This table collects 8 crystals of three elements together with their densities of states near the Fermi level. The values come from calculations with r2SCAN, run in VASP. Before these calculations, the crystal structures had been relaxed with a different method, PBE+D3(BJ). One column is different from the rest: the mean atomic mass follows from the formula and is not a calculated result.

```
crystal            DOS within 0.2 eV of the Fermi level (states/eV per atom)  mean atomic mass (u)
WAsBr (P-6m2)                                                           0.69                   113
HgBiO2 (P6_3/mmc)                                                       0.54                   110
TaWO4 (P-6m2)                                                           0.49                    71
NbWO4 (P-6m2)                                                           0.42                    57
NbWO4 (Cm)                                                              0.33                    57
MoSnSe4 (P-6m2)                                                         0.24                    88
ZnSnN2 (P-6m2)                                                          0.23                    53
VWO4 (P-6m2)                                                            0.22                    50
```

The density of states near the Fermi level runs from 0.22 states/eV per atom for VWO4 up to 0.69 states/eV per atom for WAsBr. Crystals with a higher density of states near the Fermi level mostly have a higher mean atomic mass as well. Here is one case that does not fit: the density of states near the Fermi level is 0.42 states/eV per atom for NbWO4 (P-6m2) and 0.24 states/eV per atom for MoSnSe4, while the mean atomic mass is 57 u for NbWO4 (P-6m2) and 88 u for MoSnSe4, so NbWO4 (P-6m2) has the lower mean atomic mass of the two. In the series VWO4 0.22 states/eV per atom, NbWO4 (P-6m2) 0.42 states/eV per atom, TaWO4 0.49 states/eV per atom, one element moves down its group step by step, and the density of states near the Fermi level increases with each step.